Crystals of four elements and their calculated formation energy, maximum zone-centre phonon frequency without LO shift and minimum optical phonon frequency

This entry collects the formation energy, maximum zone-centre phonon frequency without LO shift and minimum optical phonon frequency of 13 crystals of four elements. The values are results of PET-OMat-S calculations performed with UPET.

| crystal | formation energy (eV/atom) | max. phonon at Γ, no LO shift (cm⁻¹) | min. optical phonon at Γ (cm⁻¹) |
|---|---|---|---|
| YScAl4N6 (Cm) | -1.496 | 747.62 | 174.6 |
| NaCrSeS (R3m) | -0.878 | 299.53 | 122.6 |
| Li2Al4NiPt (R-3m) | -0.651 | 448.51 | 99.4 |
| AlFeCo3Pd3 (P-4m2) | -0.154 | 304.79 | 95.5 |
| SrGaCuP2 (I-4m2) | -0.556 | 291.71 | 74.8 |
| MnFe2Pd8Pt (Pmm2) | -0.174 | 208.07 | 68.3 |
| CaZrNi4Ge4 (C2/m) | -0.536 | 283.05 | 57.6 |
| Y2ZnPdSn4 (P4/mmm) | -0.547 | 192.28 | 43.1 |
| NiCu3Sb3As5 (Pm) | 0.009 | 245.28 | 41.8 |
| HfTi2MoSi4 (Pmm2) | -0.401 | 386.59 | 37.7 |
| AlGa2InSb4 (Amm2) | -0.120 | 296.80 | 31.4 |
| GaInGeSe4 (I-4m2) | -0.277 | 210.33 | -108.8 |
| RuWCN (P-6m2) | 0.308 | 608.13 | -168.8 |

At the upper end of the range in formation energy stands RuWCN, with 0.308 eV/atom. At the lower end stands YScAl4N6, with -1.496 eV/atom. A tendency is apparent: the formation energy is mostly lower in those crystals where the minimum optical phonon frequency is higher. Compare AlFeCo3Pd3 and Y2ZnPdSn4: the minimum optical phonon frequency is higher for AlFeCo3Pd3 (95.5 cm⁻¹ against 43.1 cm⁻¹), whereas the formation energy of AlFeCo3Pd3 is higher (-0.154 eV/atom against -0.547 eV/atom). This does not follow the tendency. The table lists phonon frequencies, with imaginary frequencies entered as negative numbers. Any such entry signifies that the structure is not stable as it stands.